Calculated densities of states near the Fermi level of crystals that contain hafnium

Using SIESTA and LDA, we calculated the densities of states near the Fermi level for 16 crystals that contain hafnium, and the table shows the results. The structures themselves were not relaxed in these calculations. That step had been done earlier with r2SCAN. The average atomic mass comes from the chemical formula rather than from the calculations.

| crystal | mean atomic mass (u) | DOS within 0.2 eV of the Fermi level (states/eV per atom) |
|---|---|---|
| HfTaMo4 (Cmmm) | 123.9 | 0.515 |
| Hf4CN (Cmmm) | 123.3 | 0.504 |
| HfTa3Al2C2 (P3m1) | 99.9 | 0.327 |
| HfCoPtSi2 (Cmme) | 97.7 | 0.614 |
| HfWC2 (R-3m) | 96.6 | 0.279 |
| Hf3TaC4 (Pm-3m) | 95.6 | 0.197 |
| HfTaB2 (P4/mmm) | 95.3 | 0.317 |
| ZrHf3AsC3 (Pmmm) | 92.2 | 0.233 |
| Hf3NbN4 (Pm-3m) | 85.6 | 0.387 |
| ZrHf3CN3 (Amm2) | 85.1 | 0.261 |
| ZrHf3C3O (Pmmm) | 84.8 | 0.200 |
| HfTiN (Pmn2_1) | 80.1 | 0.475 |
| HfNbN2 (Pmm2) | 74.9 | 0.543 |
| Hf2TiC3 (P-3m1) | 73.5 | 0.149 |
| HfMo3N4 (I4/mmm) | 65.3 | 0.658 |
| Sr2HfNbO6 (P4/mmm) | 54.3 | 0.226 |

No crystal in the table exceeds the density of states near the Fermi level of HfMo3N4, at 0.658 states/eV per atom, and none falls below that of Hf2TiC3, at 0.149 states/eV per atom. There is no clear trend linking mean atomic mass and density of states near the Fermi level among these crystals. Averaged over the 8 crystals that contain carbon, the density of states near the Fermi level is 0.269 states/eV per atom. Averaged over all the others, it is 0.467 states/eV per atom.